For 10 crystals of space group I-4 that contain arsenic, the table lists Debye temperature and formation energy as calculated at the PET-OMat-S level in UPET 0.3.1.

```
crystal      elastic Debye temperature (K)  formation energy (eV/atom)
AlGa4As5                               329                     −0.3602
Be2GeSnAs4                             347                     −0.1716
GaInCdSiAs4                            276                     −0.1920
Hg2GeSnAs4                             200                      0.0200
Cd2GePbAs4                             199                     −0.0235
Be2SiGeAs4                             421                     −0.1970
Zn2GeSnAs4                             284                     −0.1650
MgCdGe2As4                             264                     −0.1686
Ga5As4P                                333                     −0.3463
Al4SbAsP2                              399                     −0.4431
```

As a rule, a higher Debye temperature goes with a lower formation energy here, with some exceptions. Be2GeSnAs4 goes against this. Its Debye temperature is higher than that of AlGa4As5 (347 K against 329 K), yet its formation energy is higher (−0.1716 eV/atom against −0.3602 eV/atom). Taking only the 6 crystals that contain germanium, the mean formation energy is −0.1176 eV/atom, compared with −0.3354 eV/atom for all other entries. At the top end of formation energy is Hg2GeSnAs4 with 0.0200 eV/atom. At the bottom end is Al4SbAsP2 with −0.4431 eV/atom.